VASP calculations at the PBE level provide the maximum zone-centre phonon frequency without LO shift and formation energy listed here for 19 crystals of two elements. Unlike the other columns, the mean atomic mass comes directly from the formula.

```
crystal    structure  max. phonon at Γ, no LO shift (cm⁻¹)  formation energy (eV/atom)  mean atomic mass (u)
Si3Ge            R3m                                   482                        0.02                  39.2
Hg2Bi         P6/mmm                                    58                        0.14                 203.4
LiAl           Fd-3m                                   359                       -0.19                  17.0
Ti2O3           R-3m                                   871                       -2.55                  28.7
HfS2            Pa-3                                   344                       -1.29                  80.9
MgPt2    cubic Laves                                   255                       -0.55                 138.2
Al2Mo         I4/mmm                                   305                       -0.10                  50.0
Au2S           Pn-3m                                   383                       -0.09                 142.0
Ni3Ag          Fm-3m                                   227                        0.28                  71.0
Ga2Au         P4/mmm                                   223                       -0.12                 112.1
SiSn3         P6_3mc                                   314                        0.12                  96.1
NaAu2    cubic Laves                                   191                       -0.38                 139.0
NaCd2    cubic Laves                                   160                       -0.11                  82.6
CuO         P4_2/mmc                                   525                       -0.60                  39.8
CdC6          P6/mmm                                  1493                       -0.03                  26.4
ZrPt       CsCl type                                   117                       -0.92                 143.2
SiO2              Cc                                  1210                       -2.81                  20.0
ZnF2        fluorite                                   342                       -2.16                  34.5
HfMo2    cubic Laves                                   332                       -0.17                 123.5
```

- Maximum zone-centre phonon frequency without LO shift ranges from 58 cm⁻¹ for Hg2Bi to 1493 cm⁻¹ for CdC6.
- The table shows a tendency for a higher mean atomic mass to go along with a lower maximum zone-centre phonon frequency without LO shift.
- Au2S and Ni3Ag go against this tendency. The mean atomic mass of Au2S is higher (142.0 u against 71.0 u), but its maximum zone-centre phonon frequency without LO shift is higher (383 cm⁻¹ against 227 cm⁻¹).
- Similarly, the mean atomic mass of MgPt2 (138.2 u) is higher than that of NaCd2 (82.6 u), and yet the maximum zone-centre phonon frequency without LO shift of MgPt2, 255 cm⁻¹, is higher than the 160 cm⁻¹ of NaCd2.
- Of the crystals in the table, 3 contain oxygen. Their mean maximum zone-centre phonon frequency without LO shift is 869 cm⁻¹, while the remaining ones average 349 cm⁻¹.